What you see in the table are the surface energy and mean nearest-neighbour distance of 16 films with (100) faces, calculated with CHGNet 0.3.0 using the chgnet package.

```
crystal,crystal structure,film,surface energy (J/m²),mean nearest-neighbour distance (Å)
Cs2SnCl6(100),Fm-3m,3.8 Å,0.069,2.7357
TiVO4(100),I-4m2,5.7 Å,0.411,1.8630
CaMnSn(100),P4/nmm,11.1 Å,0.636,2.8851
HfTiO4(100),C2,4.8 Å,0.652,1.8728
Pd4S(100),P-42_1c,10.4 Å,0.667,2.3225
IrWO4(100),Cmmm,9.8 Å,0.853,1.9971
PtGe2(100),Pnnm,5.8 Å,0.863,2.4577
Sr2TiSnO6(100),I4/m,8.5 Å,0.865,2.0557
CeRuPO(100),P4/nmm,6.0 Å,0.892,2.2778
Mn2AlAs(100),P2_1,4.7 Å,0.905,2.4376
CaCo2P2(100),I4/mmm,5.7 Å,0.969,2.3308
NdRh2Si2(100),I4/mmm,6.0 Å,1.013,2.5445
VPd3(100),I4/mmm,3.8 Å,1.045,2.5343
Zr2N(100),rutile,8.1 Å,1.220,2.2231
Ti2BC(100),P2_1/m,4.4 Å,1.550,2.0349
WMo(100),Cmmm,9.4 Å,2.567,2.6778
```

The mean nearest-neighbour distance is largest for CaMnSn(100) (2.8851 Å) and smallest for TiVO4(100) (1.8630 Å). Sorting by mean nearest-neighbour distance tells you little about the surface energy. The two don't follow each other in any obvious way in this set.